All the values in the table below come from calculations, not measurements: r2SCAN in the unnamed code was used to work out the distance to the site's neighbours, gap between filled and empty levels and change in volume per atom of 6 point defects in crystals that contain indium.

| crystal | crystal structure | defect | mean distance to neighbours (Å) | gap between filled and empty levels (eV) | change in volume (%) |
|---|---|---|---|---|---|
| InP | wurtzite | 5.56% Sb | 2.7557 | 0.93 | 1.78 |
| In2S3 | R-3c | 6.25% Y | 2.7146 | 1.18 | 0.90 |
| InAs | zinc blende | Hf-doped, cell of 54 atoms | 2.6004 | 0.00 | 0.61 |
| Ga2InAs2P | P3m1 | Si-doped, cell of 24 atoms | 2.3686 | 0.00 | 0.22 |
| InCuSe2 | I-42d | 10% As | 2.6350 | 0.40 | -0.02 |
| LuTa2InO8 | P2 | Hf-doped, cell of 48 atoms | 2.1065 | 0.00 | -0.26 |

Broadly speaking, where the gap between filled and empty levels is larger, the distance to the site's neighbours is larger as well. Compare In2S3 with 6.25% Y with InP with 5.56% Sb. Although In2S3 with 6.25% Y has the larger gap between filled and empty levels of the two (1.18 eV and 0.93 eV), its distance to the site's neighbours of 2.7146 Å is smaller than the 2.7557 Å of InP with 5.56% Sb.